# The elastic constant C12 and formation energy of crystals of space group R3

For 7 crystals of space group R3, we calculated the elastic constant C12 and formation energy with PBEsol, using VASP 6.6.1. The results are collected in the table below.

| crystal | C12 (GPa) | formation energy (eV/atom) |
|---|---|---|
| Ag3SCl | 60.2 | −0.1841 |
| AlGa3Se6 | 65.9 | −0.5121 |
| Hf3Sn3N8 | 85.3 | −0.6738 |
| NaHgAs3O6 | 28.0 | −1.1329 |
| LiHgAs3O6 | 22.5 | −1.1605 |
| KHgAs3O6 | 26.2 | −1.1727 |
| Hf3Si3N8 | 116.3 | −1.3025 |

We find no clear relation between the formation energy and the elastic constant C12 in this table. Of all the entries, Hf3Si3N8 reaches the highest elastic constant C12 (116.3 GPa), while LiHgAs3O6 has the lowest elastic constant C12 (22.5 GPa).